Table of degree of spin polarisation near the Fermi level, formation energy, mean nearest-neighbour distance and density of states near the Fermi level: crystals that contain nickel

The table lists degree of spin polarisation near the Fermi level, formation energy, mean nearest-neighbour distance and density of states near the Fermi level for 7 crystals that contain nickel, calculated with PBE in VASP.

```
crystal	structure	degree of spin polarisation (%)	formation energy (eV/atom)	mean nearest-neighbour distance (Å)	DOS within 0.2 eV of the Fermi level (states/eV per atom)
FeNi2Pt	C2/m	72.36	-0.09	2.556	1.3
FeNi2Pt	P-6m2	63.98	-0.01	2.522	1.1
Fe3CoNi2	P4/mmm	56.68	-0.02	2.517	0.9
Co3NiPdPt	Pmm2	73.17	0.01	2.502	1.2
Ni3Pd	R-3m	76.69	0.07	2.501	1.7
Fe2Co2Ni	C2/m	64.50	0.01	2.469	0.9
Mn2Ni3Pd3N2	P4mm	42.38	0.13	2.103	0.7
```

The formation energy is highest for Mn2Ni3Pd3N2, at 0.13 eV/atom, and lowest for FeNi2Pt (C2/m), at -0.09 eV/atom. The mean nearest-neighbour distance is mostly smaller where the formation energy is higher. Against this tendency, the formation energy of FeNi2Pt (P-6m2) exceeds that of Fe3CoNi2 (-0.01 eV/atom against -0.02 eV/atom), while its mean nearest-neighbour distance is larger: 2.522 Å against 2.517 Å. The 4 crystals that contain iron have a mean formation energy of -0.03 eV/atom. The others average 0.07 eV/atom.